Shear modulus and Debye temperature for a set of crystals that contain tellurium

Using VASP with N12, we calculated the shear modulus and Debye temperature of 6 crystals that contain tellurium. The results are tabulated here.

```
crystal      structure  shear modulus (GPa)  elastic Debye temperature (K)
MgHgTe2          I-42d                13.30                          155.5
Ag2HgSnTe3S         Cc                13.97                          157.8
AlAuTe2          I-42d                20.83                          189.9
LiIn3P2Te2       P-4m2                17.66                          207.5
In3AuP2Te2       P-4m2                22.65                          208.1
In3AgP2Te2       P-4m2                21.44                          214.0
```

- In general, shear modulus and Debye temperature rise together in this set.
- Compared with LiIn3P2Te2, AlAuTe2 has a higher shear modulus (20.83 GPa versus 17.66 GPa) and yet a lower Debye temperature (189.9 K versus 207.5 K).
- We find the lowest shear modulus for MgHgTe2, 13.30 GPa, and the highest for In3AuP2Te2, 22.65 GPa.
- On average, shear modulus is 20.58 GPa for the 3 crystals that contain indium and 16.03 GPa for the rest.